Crystals of three elements: calculated maximum zone-centre phonon frequency without LO shift, minimum optical phonon frequency and Debye temperature

The table below gives maximum zone-centre phonon frequency without LO shift, minimum optical phonon frequency and Debye temperature for 9 crystals of three elements. All values were obtained from LDA calculations carried out in CP2K 2026.2.

| crystal | max. phonon at Γ, no LO shift (cm⁻¹) | min. optical phonon at Γ (cm⁻¹) | elastic Debye temperature (K) |
|---|---|---|---|
| Al2PN (P-4m2) | 621 | 116 | 664 |
| Al3P2N (Imm2) | 666 | 142 | 631 |
| ScInN2 (R-3m) | 594 | 136 | 608 |
| In3BN4 (P-43m) | 697 | 124 | 500 |
| Si4GeSn (I-4m2) | 473 | 82 | 447 |
| Ge2SnS3 (P3m1) | 262 | 60 | 308 |
| ZnNiSn2 (P-3m1) | 241 | 123 | 286 |
| HgZnTe2 (P3m1) | 181 | 27 | 173 |
| Hg4TeSe3 (P3m1) | 182 | 17 | 142 |

Among these crystals, Al2PN has the highest Debye temperature, 664 K, and Hg4TeSe3 the lowest, 142 K. In general, the maximum zone-centre phonon frequency without LO shift is higher where the Debye temperature is higher, with some exceptions. Compared with In3BN4, Al2PN has a higher Debye temperature (664 K versus 500 K) but a maximum zone-centre phonon frequency without LO shift that is lower (621 cm⁻¹ versus 697 cm⁻¹), contrary to the general tendency. A mean Debye temperature of 601 K is found for the 4 crystals that contain nitrogen, compared with 271 K for the rest.